The formation energy and Young's modulus of crystals of four elements

Here we compare 15 crystals of four elements by their formation energy and Young's modulus. The values are not measured but calculated, with PET-OMAD-S+D3(BJ) in UPET. The mean atomic mass is not a result of the calculations. It follows directly from the chemical formula.

| crystal | structure | mean atomic mass (u) | formation energy (eV/atom) | Young's modulus (GPa) |
|---|---|---|---|---|
| In4GeBi2Te | I-42m | 134.68 | 0.063 | 35.7 |
| AlIn3Sb2As2 | Fmm2 | 95.60 | −0.073 | 60.2 |
| Al3InSb2As2 | Fmm2 | 73.64 | −0.136 | 72.5 |
| BiSb3Te4Se2 | Pm | 124.26 | −0.211 | 53.9 |
| ZnCd3HgTe5 | Cm | 124.12 | −0.229 | 37.5 |
| BiSb3Se2S4 | Cm | 86.04 | −0.367 | 58.2 |
| W2Mo2TeSe7 | Pm | 103.33 | −0.564 | 116.8 |
| Mg2Cd2Te3Se | Fmm2 | 91.90 | −0.582 | 30.3 |
| Be3CdSe3S | R3m | 51.05 | −0.703 | 89.5 |
| Mg2Cd3Hg3S8 | P222 | 77.76 | −0.708 | 43.0 |
| WMoSe2S2 | Pm | 83.64 | −0.844 | 121.8 |
| Mg6P3Br2Cl | R32 | 36.17 | −0.847 | 45.3 |
| YBi2SbS6 | Cm | 82.10 | −0.897 | 58.6 |
| Mg2ZnSi3N6 | Cm | 23.52 | −0.939 | 214.7 |
| MgZn2CdS4 | Pm | 49.46 | −0.954 | 61.1 |

There is a tendency for mean atomic mass and formation energy to go together: a higher mean atomic mass generally comes with a higher formation energy. The tendency has exceptions. One is Mg2Cd2Te3Se, which has a higher mean atomic mass than Al3InSb2As2 (91.90 u against 73.64 u) but a formation energy of −0.582 eV/atom, lower than the −0.136 eV/atom of Al3InSb2As2.